The table below gathers 9 crystals that contain lead and gives their density of states near the Fermi level and Debye temperature, all calculated with PBE in CP2K.

```
crystal    structure  DOS within 0.2 eV of the Fermi level (states/eV per atom)  elastic Debye temperature (K)
GePb2C           R3m                                                        0.2                          181.0
SiGe2Pb          R3m                                                        0.1                          235.2
SiGe2Pb        P-4m2                                                        0.1                          244.8
YPbPS         P4/mmm                                                        0.0                          301.2
Ge3Pb          P-6m2                                                        0.2                          216.3
SiSn2Pb7         R3m                                                        0.2                          130.3
Ge3Pb           C2/m                                                        0.2                          215.7
GePb        wurtzite                                                        0.2                          170.0
LaNi2PbS6      Fm-3m                                                        0.7                          192.2
```

The Debye temperature spans a range from 130.3 K for SiSn2Pb7 up to 301.2 K for YPbPS. There is a general trend linking the two properties. Crystals whose Debye temperature is higher mostly have a density of states near the Fermi level that is lower. LaNi2PbS6 and SiSn2Pb7 go against the tendency: LaNi2PbS6 has the higher Debye temperature of the two (192.2 K against 130.3 K), while its density of states near the Fermi level is higher (0.7 states/eV per atom against 0.2 states/eV per atom).